The table lists the lattice parameter a and longitudinal speed of sound of 6 crystals with the rock-salt structure, calculated with AM05 in VASP 6.6.1.

| crystal | a (Å) | longitudinal speed of sound (km/s) |
|---|---|---|
| SnS | 5.7458 | 4.5 |
| SnTe | 6.2996 | 3.6 |
| TiC | 4.2920 | 10.2 |
| SnSe | 5.9525 | 4.0 |
| HfC | 4.5987 | 6.3 |
| NbN | 4.4058 | 7.8 |

Without exception, a higher rank in lattice parameter a corresponds to a lower rank in longitudinal speed of sound. The longitudinal speed of sound decreases monotonically along the group series SnS 4.5 km/s, SnSe 4.0 km/s, SnTe 3.6 km/s.

The 3 crystals that contain tin have a mean longitudinal speed of sound of 4.0 km/s, against 8.1 km/s for the others. The longitudinal speed of sound ranges from 3.6 km/s for SnTe to 10.2 km/s for TiC.